# Comparison of films that contain iron by surface energy and mean nearest-neighbour distance

For 11 films that contain iron, the surface energy and mean nearest-neighbour distance given below were calculated with PET-OMat-S in UPET 0.3.1.

| crystal | crystal structure | film | surface energy (J/m²) | mean nearest-neighbour distance (Å) |
|---|---|---|---|---|
| Fe2Ni(110) | I4/mmm | 5.2 Å | 2.5 | 2.4591 |
| Fe2Ni3(001) | Immm | 12.7 Å | 2.5 | 2.4620 |
| FeCoNi(11-20) | P3m1 | 8.0 Å | 2.2 | 2.3894 |
| Fe3Ni2(100) | C2/m | 17.4 Å | 2.2 | 2.3978 |
| MnFe2Ni3(110) | Pmmm | 6.1 Å | 2.0 | 2.4689 |
| Fe2PdPt(110) | Pmmm | 4.4 Å | 1.6 | 2.5869 |
| CaFeCoP2(100) | I-4m2 | 5.7 Å | 1.5 | 2.3162 |
| FeSn(10-11) | P6/mmm | 11.5 Å | 1.3 | 2.5843 |
| FeSb(11-20) | NiAs type | 6.0 Å | 1.1 | 2.5570 |
| FeRu2Pb(110) | Heusler | 4.4 Å | 1.1 | 2.5527 |
| FeS2(001) | Pa-3 | 10.7 Å | 1.0 | 2.1779 |

Knowing the surface energy of a crystal in this set says little about its mean nearest-neighbour distance. The mean nearest-neighbour distance ranges from 2.1779 Å for FeS2(001) to 2.5869 Å for Fe2PdPt(110).